Below are 15 films with (010) faces. For each one, GPAW 26.7.0 calculations at the PBEsol level give the mean nearest-neighbour distance, work function and surface energy shown.

| crystal | crystal structure | film | mean nearest-neighbour distance (Å) | work function (eV) | surface energy (J/m²) |
|---|---|---|---|---|---|
| Ca2Ge(010) | Pnma | 4.8 Å | 2.8537 | 2.16 | 0.66 |
| Ta2VC3(010) | Immm | 4.4 Å | 2.0943 | 3.59 | 1.87 |
| TiSi(010) | Cmmm | 8.3 Å | 2.6202 | 3.66 | 1.38 |
| ZrTiSi2(010) | P2_1/m | 5.5 Å | 2.4876 | 3.94 | 2.05 |
| TiTaAl4(010) | Amm2 | 3.9 Å | 2.7341 | 4.23 | 2.00 |
| CuAuSn2(010) | Pnnm | 3.6 Å | 2.6259 | 4.42 | 0.66 |
| Ti2AlSi3(010) | Amm2 | 5.4 Å | 2.5598 | 4.43 | 2.37 |
| W2MoSi4Ge2(010) | C2/m | 9.1 Å | 2.5427 | 4.44 | 2.29 |
| TiCoSi(010) | Pnma | 7.3 Å | 2.3207 | 4.58 | 2.88 |
| CrFeB2(010) | Pmc2_1 | 12.2 Å | 1.9297 | 4.61 | 3.68 |
| TaNbAsP(010) | Imm2 | 10.2 Å | 2.5122 | 4.67 | 2.80 |
| TaNb(010) | Cmmm | 9.3 Å | 2.7513 | 4.73 | 2.44 |
| Ta3As2P(010) | Imm2 | 5.1 Å | 2.5179 | 4.74 | 2.88 |
| PtIrSi2(010) | Pmc2_1 | 18.1 Å | 2.3927 | 4.76 | 2.40 |
| FeB(010) | Pnma | 8.8 Å | 1.9284 | 4.95 | 3.49 |

In general, a higher surface energy goes with a larger work function in this table. CrFeB2(010) does not fit this tendency: its surface energy is higher than that of PtIrSi2(010) (3.68 J/m² against 2.40 J/m²), yet its work function is smaller, 4.61 eV against 4.76 eV.